**Results for films with (001) faces: band gap and ionisation energy**

The table lists the band gap and ionisation energy of 18 films with (001) faces, calculated with HSE06@PBE in GPAW. The crystal structures come from a prior relaxation with PBEsol.

| crystal | crystal structure | film | band gap (eV) | ionisation energy (eV) |
|---|---|---|---|---|
| PdPtSe4(001) | P2_1/c | 11.8 Å | 0.7 | 5.175 |
| Ir2SbAsS2(001) | P2_1 | 11.8 Å | 1.0 | 5.393 |
| Ge(001) | P4_32_12 | 10.5 Å, H-capped | 1.7 | 5.312 |
| Si(001) | diamond | 9.5 Å, H-capped | 2.0 | 5.465 |
| ZnO(001) | rock salt | 8.5 Å | 2.5 | 6.535 |
| Na2S(001) | Pnma | 16.6 Å | 2.9 | 4.683 |
| KNa2SbS4(001) | I-42m | 7.8 Å | 3.5 | 6.969 |
| LiAgF4(001) | P2_1/c | 4.0 Å | 3.8 | 9.961 |
| NaH(001) | rock salt | 21.6 Å | 4.1 | 4.917 |
| CsI(001) | rock salt | 11.5 Å | 4.9 | 6.116 |
| LiI(001) | rock salt | 8.9 Å | 5.2 | 6.593 |
| HfO2(001) | I4_1/amd | 13.1 Å | 5.4 | 7.117 |
| ZrO2(001) | P2_1/c | 7.8 Å | 5.8 | 8.368 |
| CsCl(001) | rock salt | 10.4 Å | 5.9 | 6.809 |
| RbCl(001) | rock salt | 16.3 Å | 6.1 | 7.062 |
| BaCl2(001) | Pnma | 14.0 Å | 6.4 | 7.599 |
| RbLiF2(001) | C2/c | 7.7 Å | 7.1 | 7.827 |
| KF(001) | rock salt | 10.6 Å | 7.2 | 7.825 |

Na2S(001) marks the lower end of the ionisation energy values with 4.683 eV, and LiAgF4(001) the upper end with 9.961 eV. In general, the band gap rises with the ionisation energy, although not in every case.

LiAgF4(001) departs from this tendency: its ionisation energy is higher than that of CsCl(001) (9.961 eV against 6.809 eV), yet its band gap is smaller (3.8 eV against 5.9 eV). The 3 crystals that contain fluorine have a mean ionisation energy of 8.538 eV, the others a mean of 6.274 eV. ZnO(001) and LiI(001) have nearly the same ionisation energy (6.535 eV and 6.593 eV) but clearly different values of the band gap (2.5 eV and 5.2 eV).